Calculated Fermi velocity, density and lattice parameter a of crystals of the NiAs type that contain tin

The following table gives calculated values of Fermi velocity, density and lattice parameter a for 8 crystals of the NiAs type that contain tin. The calculations were carried out in the unnamed code at the PBEsol level. Unlike the other columns, the mean atomic mass was not calculated but derived from the formula of each crystal.

| crystal | mean Fermi velocity (×10⁵ m/s) | density (g/cm³) | mean atomic mass (u) | a (Å) |
|---|---|---|---|---|
| SiSn | 10.60 | 5.557 | 73.4 | 3.80 |
| TiSn | 2.72 | 6.449 | 83.3 | 3.82 |
| CoSn | 3.14 | 8.968 | 88.8 | 3.84 |
| RhSn | 7.80 | 9.810 | 110.8 | 3.90 |
| NiSn | 6.93 | 8.787 | 88.7 | 3.93 |
| IrSn | 8.04 | 13.449 | 155.5 | 3.98 |
| GeSn | 9.88 | 6.687 | 95.7 | 4.00 |
| AuSn | 11.39 | 11.621 | 157.8 | 4.34 |

The lattice parameter a spans a range from 3.80 Å for SiSn up to 4.34 Å for AuSn. As a rule, though not without exceptions, the crystals with a larger lattice parameter a are also those with a higher mean atomic mass. An exception to the trend appears when NiSn is compared with CoSn. The lattice parameter a of NiSn, 3.93 Å, is larger than that of CoSn, 3.84 Å, and still its mean atomic mass is lower, 88.7 u against 88.8 u. The lattice parameter a increases steadily along CoSn 3.84 Å, RhSn 3.90 Å, IrSn 3.98 Å, a series in which one element descends through its group while the rest of the formula is kept. With lattice parameter a values of 3.98 Å and 4.00 Å, IrSn and GeSn are nearly equal in this respect, while their mean atomic mass values, 155.5 u and 95.7 u, are clearly apart.